**Calculated band gap, effective hole mass and effective electron mass of crystals that contain oxygen**

For 10 crystals that contain oxygen, the band gap, effective hole mass and effective electron mass were calculated with AM05. The program used was Quantum ESPRESSO. The table below shows the results. The structures used here are not relaxed with the same method. They were relaxed earlier with PBE. The mean atomic mass follows from the chemical formula alone, so it is not a calculated result.

| crystal | band gap (eV) | mean atomic mass (u) | hole mass (mₑ) | electron mass (mₑ) |
|---|---|---|---|---|
| ZnO (rock salt) | 0.648 | 41 | 0.767 | 0.16 |
| MgO (rock salt) | 4.369 | 20 | 0.828 | 0.33 |
| KLaTaBiO6 (P4mm) | 1.708 | 66 | 0.851 | 0.38 |
| GeO2 (P6_322) | 2.882 | 35 | 2.550 | 0.46 |
| KYTaBiO6 (P4mm) | 1.728 | 61 | 1.522 | 0.46 |
| LuYO3 (P3m1) | 4.215 | 62 | 0.828 | 0.46 |
| SiGe3O8 (P3) | 3.260 | 31 | 2.383 | 0.52 |
| SiO2 (P6_322) | 5.473 | 20 | 1.715 | 0.56 |
| SiGeO4 (P6_3) | 4.012 | 27 | 2.158 | 0.56 |
| LaLu2SbO6 (R32) | 1.046 | 71 | 2.164 | 0.58 |

The effective electron mass and the effective hole mass tend to rise together: a larger effective electron mass usually goes with a larger effective hole mass. Compare SiO2 and GeO2. SiO2 has the larger effective electron mass, 0.56 mₑ against 0.46 mₑ. Its effective hole mass, however, is smaller: 1.715 mₑ against 2.550 mₑ. For the 3 crystals that contain germanium, the mean effective hole mass is 2.364 mₑ, compared with 1.239 mₑ for the others.

Measured band gaps are usually larger than those calculated with AM05.